## Computed density of states near the Fermi level, transverse speed of sound and Young's modulus of crystals that contain phosphorus

Each row is one of 11 crystals that contain phosphorus. The columns hold density of states near the Fermi level, transverse speed of sound and Young's modulus. The values come from PBE calculations run in VASP 6.6.1.

| crystal | structure | DOS within 0.2 eV of the Fermi level (states/eV per atom) | transverse speed of sound (km/s) | Young's modulus (GPa) |
|---|---|---|---|---|
| TaNbP2 | Imm2 | 0.2 | 3.6 | 284.3 |
| Al2AsP | R-3m | 0.3 | 3.6 | 122.4 |
| In2SbP | P-4m2 | 0.4 | 2.2 | 60.4 |
| YPbPO | P4/mmm | 0.2 | 2.5 | 104.6 |
| AlIn3SbP3 | Amm2 | 0.4 | 2.6 | 76.3 |
| Mo2AsP | Pmn2_1 | 0.6 | 3.5 | 248.0 |
| Ga2InSbP2 | P3m1 | 0.1 | 2.6 | 83.2 |
| YP | rock salt | 0.1 | 3.7 | 144.8 |
| TaNbAsP | P3m1 | 0.2 | 3.5 | 278.9 |
| InP | WC type | 0.5 | 2.0 | 56.7 |
| Mn4P | Pm-3m | 0.8 | 2.5 | 86.4 |

- The Young's modulus ranges from 56.7 GPa for InP to 284.3 GPa for TaNbP2.
- Where the Young's modulus is higher, the transverse speed of sound is usually higher too.
- Compare YPbPO with AlIn3SbP3. The Young's modulus of YPbPO, 104.6 GPa, is higher than the 76.3 GPa of AlIn3SbP3. The transverse speed of sound of YPbPO, 2.5 km/s, is lower than the 2.6 km/s of AlIn3SbP3. This goes against the tendency.
- The 4 crystals that contain indium have a mean Young's modulus of 69.2 GPa. The others have a mean of 181.3 GPa.